Calculated band gap, effective electron mass and effective hole mass are given for 9 crystals that contain oxygen. The calculations were done with PBE in CP2K 2026.2. For the structures, an earlier relaxation with LDA was used. The mean atomic mass was not calculated here. It is given by the chemical formula alone.

| crystal | structure | band gap (eV) | mean atomic mass (u) | electron mass (mₑ) | hole mass (mₑ) |
|---|---|---|---|---|---|
| Ba2TaBiO6 | I4/m | 2.6 | 76.06 | 0.55 | 0.407 |
| Sr2ZrHfS5O | Cm | 0.6 | 62.13 | 0.35 | 0.388 |
| LuY2ScTa4O16 | C2 | 3.9 | 57.40 | 1.47 | 2.025 |
| NaLiTa2O6 | Cmmm | 2.4 | 48.78 | 0.45 | 1.634 |
| LaLuAl2O6 | I-42m | 3.8 | 46.38 | 0.64 | 1.039 |
| LuYAl2O6 | I-42m | 3.8 | 41.38 | 0.67 | 1.002 |
| TiRuO3 | R3c | 0.3 | 39.39 | 0.94 | 0.513 |
| ZrTiGe2O6 | P4mm | 1.4 | 38.03 | 0.43 | 0.625 |
| ZrTiMn2O6 | R3 | 1.3 | 34.50 | 2.21 | 2.865 |

The effective electron mass ranges from 0.35 mₑ for Sr2ZrHfS5O to 2.21 mₑ for ZrTiMn2O6. Crystals with a larger effective hole mass mostly have a larger effective electron mass as well. This is a tendency, not a strict rule. One exception is NaLiTa2O6 compared with TiRuO3: NaLiTa2O6 has the larger effective hole mass of the two (1.634 mₑ against 0.513 mₑ), yet its effective electron mass is smaller (0.45 mₑ against 0.94 mₑ).